# Crystals of space group Imm2 and their calculated volume per atom and formation energy

Listed below are the volume per atom and formation energy of 10 crystals of space group Imm2, as calculated using PET-OMat-S+D3(BJ) and the UPET 0.3.1 code. The values of the mean atomic mass derive from the formula of each crystal, not from the calculations.

| crystal | volume per atom (Å³) | mean atomic mass (u) | formation energy (eV/atom) |
|---|---|---|---|
| Ba3SrS6 | 27.367 | 69 | -1.788 |
| YScAlN3 | 11.452 | 34 | -1.624 |
| Mg5TeSeS3 | 24.833 | 42 | -1.284 |
| Zr3Si3N8 | 11.535 | 34 | -1.166 |
| AlB7N8 | 9.314 | 13 | -1.066 |
| Al2Ga3As5 | 22.874 | 64 | -0.338 |
| AlIn2AsP2 | 24.482 | 66 | -0.291 |
| Ga3In2As5 | 25.085 | 81 | -0.226 |
| AgSi2P3 | 19.007 | 43 | -0.110 |
| AlGaInSb3 | 30.889 | 96 | -0.046 |

Among the crystals considered, AlGaInSb3 has the largest volume per atom (30.889 Å³) and AlB7N8 the smallest (9.314 Å³). In general, a higher mean atomic mass is accompanied by a larger volume per atom.

Not all crystals follow this pattern. The mean atomic mass is higher for Al2Ga3As5 (64 u) than for Mg5TeSeS3 (42 u), whereas the volume per atom of Al2Ga3As5 (22.874 Å³) is smaller than that of Mg5TeSeS3 (24.833 Å³). Those 3 crystals that contain nitrogen show a mean volume per atom of 10.767 Å³, whereas the others show 24.934 Å³.